Calculated band gaps for crystals of space group C2/m that contain oxygen

Below are calculated values of the band gaps for 11 crystals of space group C2/m that contain oxygen. The method throughout was PBE+U, run in VASP 6.6.1. Before these calculations, all structures were relaxed with PBEsol. No calculation was needed for the mean atomic mass, which is fixed by the formula.

| crystal | band gap (eV) | mean atomic mass (u) |
|---|---|---|
| Li4NbAu3O8 | 0.000 | 52.5 |
| Li5In3O4 | 0.000 | 36.9 |
| In3Ag5O4 | 0.000 | 79.0 |
| In3Cu5O4 | 0.000 | 60.5 |
| BiFeO3 | 0.631 | 62.6 |
| ScGa2Cu3O6 | 1.710 | 39.3 |
| ScAl2Cu3O6 | 2.362 | 32.1 |
| Mg3Zn2O5 | 3.317 | 28.4 |
| Sc2Si2O7 | 4.452 | 23.5 |
| Lu2Si2O7 | 4.888 | 47.1 |
| Y2Si2O7 | 4.976 | 31.5 |

Taking only the 3 crystals that contain silicon gives a mean band gap of 4.772 eV. The rest of the table gives 1.002 eV. By and large, the mean atomic mass falls as the band gap rises. Crystals whose band gap is larger tend to have a mean atomic mass that is lower. It does not hold for Lu2Si2O7 against ScAl2Cu3O6: band gap 4.888 eV against 2.362 eV, but mean atomic mass 47.1 u against 32.1 u, so the mean atomic mass of Lu2Si2O7 is higher.